The rows hold 11 crystals that contain lithium. Their mean nearest-neighbour distance, formation energy and density are calculated values, obtained with PET-OMat-S in UPET 0.3.1. Not every crystal here is known to be makeable. Calculations of this kind cannot tell, and some exist only on paper.

| crystal | structure | mean nearest-neighbour distance (Å) | formation energy (eV/atom) | density (g/cm³) |
|---|---|---|---|---|
| Li2Pd7Pt7 | C2 | 2.7437 | -0.234 | 14.70 |
| Li4CuAuSb2 | R3m | 2.7577 | -0.476 | 6.51 |
| LiAuSi2B2 | P-3m1 | 2.2412 | 0.182 | 5.79 |
| LiVTe2 | R-3m | 2.8297 | -0.527 | 5.50 |
| Li2CdAg | F-43m | 2.8553 | -0.249 | 5.42 |
| Na3LiGe8N12 | Cm | 1.9167 | -0.286 | 4.63 |
| LiPdSi2 | Cmcm | 2.5141 | -0.320 | 4.42 |
| LiGa | Fd-3m | 2.6967 | -0.326 | 4.22 |
| NaLiCl2 | R-3m | 2.6764 | -1.943 | 2.09 |
| LiN3 | C2/m | 1.4301 | -0.235 | 1.83 |
| LiMg2 | P6_3/mmc | 3.0501 | -0.029 | 1.43 |

The density does not follow the mean nearest-neighbour distance in any clear way.